For 10 crystals that contain cobalt, we calculated the maximum atomic spin moment and degree of spin polarisation near the Fermi level. The calculations used TPSS and were carried out in VASP. These calculations start from structures relaxed with PBEsol.

```
crystal,structure,max. spin moment of an atom (μB),degree of spin polarisation (%)
CoNi6Pt,Pmm2,1.88,75.0
Mg2Co3O5,I-4m2,2.36,8.4
ScCoO3,P4mm,1.51,37.1
CoNi2Pd3,Amm2,2.02,78.0
Fe2Co2Ni,R3m,2.48,52.7
CoCu,Pmmn,1.52,60.6
Co2NiCu2,Immm,1.59,57.9
MnCoNi6,Pmm2,3.19,60.9
CoPb2N2,I4/mmm,1.80,24.0
CaCo2AsP,I4mm,0.58,29.0
```

At the top of the maximum atomic spin moment scale sits MnCoNi6, with 3.19 μB. At the bottom sits CaCo2AsP, with 0.58 μB. Sorting the crystals by degree of spin polarisation near the Fermi level does not sort them by maximum atomic spin moment in any recognisable way. Split the table in two. The 5 crystals that contain nickel average 2.23 μB in maximum atomic spin moment, and the remaining ones average 1.55 μB. The degree of spin polarisation near the Fermi level barely separates CoCu (60.6 %) from MnCoNi6 (60.9 %). The maximum atomic spin moment does, at 1.52 μB and 3.19 μB.